## On the Poisson's ratio, mean nearest-neighbour distance and shear modulus of crystals of four elements

SevenNet-0 calculations in SevenNet 0.13.0 give the Poisson's ratio, mean nearest-neighbour distance and shear modulus shown below for 10 crystals of four elements.

| crystal | structure | Poisson's ratio | mean nearest-neighbour distance (Å) | shear modulus (GPa) |
|---|---|---|---|---|
| CsAuC2N2 | R-3 | 0.331 | 1.6610 | 4.5 |
| Ti2MnCdO6 | R3 | 0.359 | 1.9508 | 45.9 |
| KZr2AlO6 | Amm2 | 0.328 | 1.9838 | 23.6 |
| ScAlIn2N4 | Cmmm | 0.317 | 2.2213 | 79.4 |
| Ba4Sn3PbO12 | Im-3m | 0.247 | 2.2715 | 75.2 |
| ZnAg2SiS4 | I-42m | 0.372 | 2.2904 | 14.3 |
| MnCoAs2P2 | P2/m | 0.376 | 2.3030 | 45.1 |
| Al4CoAgRu2 | R-3m | 0.366 | 2.4910 | 48.8 |
| Mn4Co8PbSb3 | Pm-3m | 0.446 | 2.5808 | 20.7 |
| KBaI2Br | P4/mmm | 0.400 | 3.4862 | 5.1 |

Values of mean nearest-neighbour distance run from 1.6610 Å (CsAuC2N2) up to 3.4862 Å (KBaI2Br). Crystals whose Poisson's ratio is higher tend to have a larger mean nearest-neighbour distance as well. An exception: CsAuC2N2 has the higher Poisson's ratio (0.331 against 0.247 for Ba4Sn3PbO12) but a smaller mean nearest-neighbour distance (1.6610 Å against 2.2715 Å).

These calculations say nothing about whether all of the crystals can be made. Some are known only on paper.